### Net spin moment per atom and Fermi velocity of crystals that contain cobalt

Here are 8 crystals that contain cobalt, each with its net spin moment per atom and Fermi velocity. The numbers come from calculations with LDA, run in CP2K. Before these calculations, the structures had already been relaxed with PBEsol.

| crystal | net moment per atom (μB) | mean Fermi velocity (×10⁵ m/s) |
|---|---|---|
| CoCu (C2/m) | 0.808 | 3.113 |
| MnCdCoSi (P4mm) | 0.640 | 4.149 |
| Fe3Co (Immm) | 2.357 | 4.624 |
| Al2CoAg (P4/mmm) | 0.118 | 5.847 |
| FeCo3 (Pmmm) | 1.841 | 3.283 |
| FeCoB2 (Amm2) | 0.204 | 2.005 |
| CoAg (NiAs type) | 0.861 | 3.047 |
| FeCo (Cmme) | 2.152 | 2.841 |

Fe3Co has the largest net spin moment per atom in the table. The smallest belongs to Al2CoAg. The Fermi velocity and the net spin moment per atom do not follow each other in any obvious way. Split the table in two. The 4 crystals that contain iron average 1.639 μB in net spin moment per atom, and the remaining ones average 0.607 μB.